The table lists the substitution energy, density of states near the Fermi level and distance to the site's neighbours of 9 tungsten-doped crystals, calculated with rev-vdW-DF2 in VASP 6.6.1.

| crystal | crystal structure | defect | substitution energy (eV) | DOS within 0.4 eV of the Fermi level (states/eV per atom) | mean distance to neighbours (Å) |
|---|---|---|---|---|---|
| PtSnSe4 | P-3m1 | W-doped, cell of 24 atoms | 0.27 | 0.3 | 2.5419 |
| NbMoSe4 | P-6m2 | W-doped, cell of 24 atoms | 0.38 | 0.4 | 2.5541 |
| HfTeSe | P-6m2 | W-doped, cell of 24 atoms | 3.26 | 0.6 | 2.5977 |
| VCoTe4 | P-6m2 | W-doped, cell of 24 atoms | 0.92 | 0.7 | 2.7302 |
| NbMoTe4 | P-6m2 | W-doped, cell of 24 atoms | 0.60 | 0.5 | 2.7458 |
| TaMoSe4 | P-6m2 | W-doped, cell of 24 atoms | 0.38 | 0.4 | 2.5548 |
| Ta2Se | P4/nmm | W-doped, cell of 24 atoms | 0.41 | 0.6 | 3.0088 |
| VSbSe4 | P-6m2 | W-doped, +2% biaxial strain in the (0001) plane, cell of 24 atoms | 0.86 | 0.6 | 2.5773 |
| YNbSe4 | P2/m | W-doped, cell of 24 atoms | 1.92 | 0.3 | 2.5739 |

A tendency was seen for the density of states near the Fermi level to be higher in crystals with a larger distance to the site's neighbours. For W-doped NbMoTe4 and W-doped HfTeSe, the relation was reversed: W-doped NbMoTe4 had the larger distance to the site's neighbours (2.7458 Å, compared with 2.5977 Å), yet its density of states near the Fermi level (0.5 states/eV per atom) was lower than that of W-doped HfTeSe (0.6 states/eV per atom). The crystals W-doped VSbSe4 and W-doped YNbSe4 had nearly the same distance to the site's neighbours (2.5773 Å and 2.5739 Å) but clearly different values of density of states near the Fermi level (0.6 states/eV per atom and 0.3 states/eV per atom).